We calculated surface energy and net spin moment per atom for 8 films that contain nickel with PBEsol, using Quantum ESPRESSO 7.5. The table gives the results.

| crystal | crystal structure | film | surface energy (J/m²) | net moment per atom (μB) |
|---|---|---|---|---|
| CaCoNiAs2(100) | I-4m2 | 6.0 Å | 1.19 | 0.00 |
| BaNiF4(010) | Cmc2_1 | 7.2 Å | 0.29 | 0.33 |
| FeCoNi(010) | Imm2 | 8.8 Å | 2.80 | 1.72 |
| FeNi(001) | Pmma | 17.2 Å | 2.41 | 1.65 |
| Ni2Pt(10-11) | P-3m1 | 6.4 Å | 2.43 | 0.58 |
| GaNi3(111) | Cu3Au type | 4.1 Å | 1.98 | 0.30 |
| NiPd(10-10) | P-3m1 | 4.6 Å | 1.79 | 0.56 |
| CoNiCu(110) | Imm2 | 10.1 Å | 2.09 | 0.79 |

Crystals with a larger net spin moment per atom mostly have a higher surface energy. BaNiF4(010) departs from this. Its net spin moment per atom is larger than that of CaCoNiAs2(100) (0.33 μB against 0.00 μB), yet its surface energy is lower (0.29 J/m² against 1.19 J/m²). The net spin moment per atom is largest for FeCoNi(010), at 1.72 μB, and smallest for CaCoNiAs2(100), at 0.00 μB.